### Table of work function, density of states near the Fermi level and mean nearest-neighbour distance for films that contain nickel

Using VASP and LDA, we calculated the work function, density of states near the Fermi level and mean nearest-neighbour distance of 8 films that contain nickel, and the table that follows lists them for each crystal.

```
crystal        crystal structure                     film  work function (eV)  DOS within 0.2 eV of the Fermi level (states/eV per atom)  mean nearest-neighbour distance (Å)
In3Ni2(0001)                   –  10 Å, In at the surface               4.374                                                       0.45                               2.5915
AlNi2Bi(100)              Pmn2_1                    7.9 Å               4.599                                                       0.54                               2.4321
Ni2Pt(100)                I4/mmm                    5.3 Å               5.482                                                       2.03                               2.3832
Fe2Ni3(100)                 C2/m                    3.5 Å               5.040                                                       1.34                               2.3645
AlNi(10-11)               P6/mmm                    4.8 Å               4.349                                                       0.64                               2.3335
NiPtSi2(110)                P4mm                    9.2 Å               5.084                                                       0.21                               2.3298
CoNiSiGe(010)             Pmc2_1                    5.7 Å               4.666                                                       0.44                               2.2148
LaNiBN(100)               P4/nmm                    3.7 Å               3.001                                                       0.55                               1.8123
```

For this set of crystals, the mean nearest-neighbour distance neither rises nor falls in any recognisable way with the density of states near the Fermi level. Compare AlNi2Bi(100) and LaNiBN(100): their density of states near the Fermi level is almost the same (0.54 states/eV per atom and 0.55 states/eV per atom), but their mean nearest-neighbour distance clearly differs, 2.4321 Å against 1.8123 Å.